The following table gives the densities of states near the Fermi level of 10 crystals of space group P6/mmm, as calculated in FLEUR with PW91. All calculations used structures that had been relaxed beforehand with PBEsol. Unlike the other columns, the mean atomic mass comes from the formula alone, not from the calculations.

\begin{tabular}{lrr}
\hline
crystal & mean atomic mass (u) & DOS within 0.2 eV of the Fermi level (states/eV per atom) \\
\hline
SrZn5 & 69.1 & 0.376 \\
NaPt3B & 123.8 & 0.297 \\
VP2 & 37.6 & 0.849 \\
SrPt5 & 177.2 & 0.578 \\
LuRh3B2 & 84.2 & 0.376 \\
TiB2 & 23.2 & 0.127 \\
FeGe & 64.2 & 0.759 \\
ZrB2 & 37.6 & 0.099 \\
HfB2 & 66.7 & 0.096 \\
LaPt3B & 147.0 & 0.488 \\
\hline
\end{tabular}

In this table, the density of states near the Fermi level and the mean atomic mass show no clear relation to each other. Of the crystals in the table, VP2 has the highest density of states near the Fermi level, at 0.849 states/eV per atom, and HfB2 has the lowest, at 0.096 states/eV per atom. Averaged over the 6 crystals that contain boron, the density of states near the Fermi level is 0.247 states/eV per atom, compared with 0.640 states/eV per atom for the rest.